We report the density, volume per atom, formation energy and effective electron mass of 12 crystals of space group Pmm2. The values were obtained from LAK calculations in VASP.

```
crystal,density (g/cm³),volume per atom (Å³),formation energy (eV/atom),electron mass (mₑ)
KScHf2O6,6.264,14.235,-3.47,0.9
CaHf2PbO6,8.190,14.198,-3.30,0.9
MgZn3S4,3.460,20.919,-1.26,0.2
BaHf2PbO6,9.054,14.627,-3.36,0.9
MgZn3Te4,4.856,31.239,-0.69,0.1
Ba2ScTaO6,6.833,14.497,-3.50,0.8
ScTaPb2O6,8.550,14.299,-2.70,0.4
In3BAs2P2,4.936,23.848,-0.17,0.1
KScSn2O6,5.030,13.783,-2.32,0.3
BaSn2PbO6,7.919,14.216,-2.14,0.3
MgZn3O4,4.841,12.197,-2.08,0.3
MgZn3Se4,4.548,24.480,-1.03,0.2
```

- The highest density in the table belongs to BaHf2PbO6, at 9.054 g/cm³, and the lowest density to MgZn3S4, at 3.460 g/cm³.
- The density mostly increases with the effective electron mass, so a larger effective electron mass usually means a higher density.
- A departure from this pattern appears for KScHf2O6 and ScTaPb2O6. The effective electron mass is larger for KScHf2O6 (0.9 mₑ) than for ScTaPb2O6 (0.4 mₑ), yet the density is lower for KScHf2O6 (6.264 g/cm³) than for ScTaPb2O6 (8.550 g/cm³).
- Another counterexample is MgZn3S4. Although its effective electron mass (0.2 mₑ) is larger than that of MgZn3Te4 (0.1 mₑ), its density (3.460 g/cm³) is lower than that of MgZn3Te4 (4.856 g/cm³).